### Crystals that contain scandium: computed mean nearest-neighbour distance and transverse speed of sound

Calculated values of the mean nearest-neighbour distance and transverse speed of sound are reported for 11 crystals that contain scandium. All calculations were performed with MACE at the MACE-MPA-0 level.

| crystal | mean nearest-neighbour distance (Å) | transverse speed of sound (km/s) |
|---|---|---|
| Sc3AlGa4O12 (P1) | 1.89 | 3.58 |
| ScGaB2N4 (Amm2) | 1.73 | 3.73 |
| ScTiFe2O6 (R3) | 1.98 | 3.18 |
| ScAlCu2O4 (P2/m) | 1.89 | 3.53 |
| Sc2CoSn (P4/mmm) | 2.81 | 2.52 |
| Lu2ScAlO6 (C2/m) | 1.99 | 2.24 |
| YScInN3 (Pm) | 2.31 | 3.97 |
| Y6ScGaN8 (P2/m) | 2.36 | 3.85 |
| ScNb2InO8 (P2) | 1.97 | 3.33 |
| Sc3In2N5 (R3m) | 2.14 | 2.95 |
| ScInSiSnO7 (P1) | 1.84 | 2.98 |

With 3.97 km/s, the transverse speed of sound of YScInN3 is the highest in the set. The lowest transverse speed of sound, 2.24 km/s, is calculated for Lu2ScAlO6. No clear relation between transverse speed of sound and mean nearest-neighbour distance is apparent in this set. A mean transverse speed of sound of 3.72 km/s is found for the 3 crystals that contain gallium, and of 3.09 km/s for the others.